We consider here 11 crystals of space group P-3m1, whose maximum zone-centre phonon frequency without LO shift, formation energy and mean nearest-neighbour distance were computed with rVV10 in the unnamed plane-wave code and are listed in the table that follows.

| crystal | max. phonon at Γ, no LO shift (cm⁻¹) | formation energy (eV/atom) | mean nearest-neighbour distance (Å) |
|---|---|---|---|
| GeBi2Sb2Te7 | 154.2 | -0.16 | 3.100 |
| NbTeSe | 277.1 | -0.55 | 2.726 |
| Hf3TiS8 | 327.6 | -1.62 | 2.541 |
| Sc2CCl2 | 577.6 | -1.73 | 2.448 |
| Mg2Bi2Te5 | 275.6 | -0.38 | 2.977 |
| NaHgB2C2 | 775.9 | 0.15 | 1.988 |
| ZrSnSe4 | 239.8 | -0.80 | 2.750 |
| PtSnSe4 | 224.4 | -0.32 | 2.679 |
| GeBi4Te7 | 138.4 | -0.21 | 3.122 |
| Ga4GeTe7 | 162.2 | -0.14 | 2.861 |
| Y2S3 | 301.2 | -2.18 | 2.736 |

The mean nearest-neighbour distance ranges from 1.988 Å for NaHgB2C2 to 3.122 Å for GeBi4Te7. There is a general tendency for the mean nearest-neighbour distance to be smaller in those crystals whose maximum zone-centre phonon frequency without LO shift is higher. The tendency does not hold for Mg2Bi2Te5 and PtSnSe4. Although the maximum zone-centre phonon frequency without LO shift of Mg2Bi2Te5 is higher (275.6 cm⁻¹ as against 224.4 cm⁻¹), its mean nearest-neighbour distance of 2.977 Å is larger than the 2.679 Å of PtSnSe4.